Summary of lattice parameter c, Young's modulus and longitudinal speed of sound for crystals of space group P-42m

Listed here are 9 crystals of space group P-42m with their lattice parameter c, Young's modulus and longitudinal speed of sound, all calculated at the Stillinger-Weber level using LAMMPS.

| crystal | c (Å) | Young's modulus (GPa) | longitudinal speed of sound (km/s) |
|---|---|---|---|
| Hg4Te2SeS | 6.2442 | 44.62 | 2.963 |
| Hg4TeSe2S | 6.1063 | 49.42 | 3.080 |
| ZnCdHg2Te4 | 6.3951 | 46.01 | 3.123 |
| Zn2CdHgTe4 | 6.2994 | 48.63 | 3.353 |
| Cd4Te2SeS | 6.2682 | 64.91 | 3.812 |
| Cd4TeSe2S | 6.0839 | 74.26 | 4.039 |
| ZnCdHg2S4 | 5.7928 | 72.80 | 4.099 |
| Zn2CdHgS4 | 5.5713 | 73.83 | 4.590 |
| Zn4TeSeS2 | 5.6709 | 91.02 | 5.137 |

At the top end, Zn4TeSeS2 reaches a longitudinal speed of sound of 5.137 km/s, and at the bottom end Hg4Te2SeS has 2.963 km/s. The Young's modulus generally follows the longitudinal speed of sound: where one is higher, the other is usually higher.

Not every pair fits. ZnCdHg2Te4 has a longitudinal speed of sound of 3.123 km/s and Hg4TeSe2S one of 3.080 km/s, yet the Young's modulus of ZnCdHg2Te4 (46.01 GPa) is lower than that of Hg4TeSe2S (49.42 GPa). Averaged over the 6 crystals that contain mercury, the longitudinal speed of sound is 3.535 km/s. For the others it is 4.329 km/s.